## Crystals that contain aluminium, with calculated elastic constant C44 and Grüneisen parameter

The table lists 9 crystals that contain aluminium with their elastic constant C44 and Grüneisen parameter. All values were calculated with PET-OMAD-S in UPET.

| crystal | structure | C44 (GPa) | Grüneisen parameter at 300 K |
|---|---|---|---|
| TiAlPd2 | Heusler | 68.1 | 2.6 |
| Al3PtRhIr | P4mm | 102.8 | 2.2 |
| AlNi | R-3m | 57.1 | 1.8 |
| Al2NiRu | Heusler | 119.1 | 1.8 |
| NbAlRu2 | P4/mmm | 105.2 | 1.7 |
| SrAlGeH | P3m1 | 40.2 | 1.5 |
| AlIn2Sb3 | P3m1 | 20.9 | 0.9 |
| Al2CdTe4 | I-4 | 26.5 | 0.6 |
| Al2GaAs2P | P3m1 | 33.4 | 0.5 |

The largest value of the elastic constant C44 is 119.1 GPa, for Al2NiRu. The smallest is 20.9 GPa, for AlIn2Sb3. Crystals with a larger Grüneisen parameter mostly have a higher elastic constant C44 as well. This is a tendency, and exceptions occur. TiAlPd2 and Al2NiRu go against this tendency. TiAlPd2 has the larger Grüneisen parameter of the two (2.6 against 1.8). Yet its elastic constant C44 is lower (68.1 GPa against 119.1 GPa).